**Crystals of space group P3m1 that contain carbon: lattice parameter a and elastic constant C33**

Below are lattice parameter a and elastic constant C33 for 12 crystals of space group P3m1 that contain carbon, as obtained from calculations with PET-OMat-S in UPET.

| crystal | a (Å) | C33 (GPa) |
|---|---|---|
| VTlSnC | 3.541 | 118.6 |
| Nb4WCN4 | 2.972 | 701.7 |
| Ta3Ga2Mo3C4 | 3.109 | 318.9 |
| HfSi3C4 | 3.211 | 411.6 |
| Ta3NbC2 | 3.124 | 435.3 |
| TiCrSiC3 | 3.176 | 275.2 |
| HfTi2CN2 | 3.114 | 451.6 |
| TaVCN | 2.900 | 734.1 |
| ZrNbCN | 3.151 | 497.5 |
| Ta3Nb5C8 | 3.058 | 595.5 |
| Zr2TaSiC2 | 3.274 | 305.1 |
| Ta3NbC2N2 | 3.330 | 325.0 |

- VTlSnC has the largest lattice parameter a, at 3.541 Å. TaVCN has the smallest, at 2.900 Å.
- Crystals with a higher elastic constant C33 tend to have a smaller lattice parameter a.
- Compared with Ta3Ga2Mo3C4, ZrNbCN has a higher elastic constant C33 (497.5 GPa against 318.9 GPa) but a larger lattice parameter a (3.151 Å against 3.109 Å), contrary to the tendency.